Table of band gap, effective electron mass and volume per atom, crystals that contain magnesium

For 14 crystals that contain magnesium, the band gap, effective electron mass and volume per atom were calculated with r2SCAN in the unnamed plane-wave code. The values are given below. Mean atomic masses are taken from the formulas, not from the calculations.

```
crystal     structure  band gap (eV)  electron mass (mₑ)  volume per atom (Å³)  mean atomic mass (u)
MgCdO2          I-42d          1.673                 0.3                  13.8                  42.2
Mg2GaIn3O8       R-3m          2.671                 0.3                  12.2                  42.2
Mg3ZnGe2O8       R-3m          3.179                 0.3                  10.1                  29.4
Mg2ZnCdO4          Pm          1.729                 0.3                  12.8                  36.3
MgHgTe2         I-42d          1.236                 0.1                  34.6                 120.0
MgZn2HgTe4      P-4m2          1.210                 0.1                  31.5                 108.3
Mg4ZnO5          Immm          4.068                 0.4                   9.4                  24.3
LiMg2GaS4       I-42m          3.857                 0.3                  21.5                  31.7
MgPb2S3         P-3m1          0.731                 0.3                  23.6                  89.1
Mg3Zn3SeS5       P3m1          2.461                 0.2                  21.7                  42.4
MgAl2SnO6         R32          2.292                 0.4                   9.5                  29.3
Mg2GeO4         I-42d          4.034                 0.4                  12.1                  26.5
Mg6SeS5         P-62m          3.870                 0.4                  18.2                  32.1
Mg4ZnCd2O7         Cm          1.866                 0.3                  10.6                  35.7
```

The largest band gap in the table is found for Mg4ZnO5 (4.068 eV), the smallest for MgPb2S3 (0.731 eV). A tendency is seen for the band gap to be smaller in crystals whose mean atomic mass is higher.

Against the tendency, the band gap of Mg3Zn3SeS5 is larger than that of Mg2ZnCdO4 (2.461 eV against 1.729 eV), although Mg3Zn3SeS5 has the higher mean atomic mass (42.4 u against 36.3 u). The tendency is also not followed by Mg6SeS5 when compared with MgAl2SnO6. Although a higher mean atomic mass is recorded for Mg6SeS5 (32.1 u, against 29.3 u for MgAl2SnO6), its band gap of 3.870 eV is larger than that of MgAl2SnO6, which is 2.292 eV.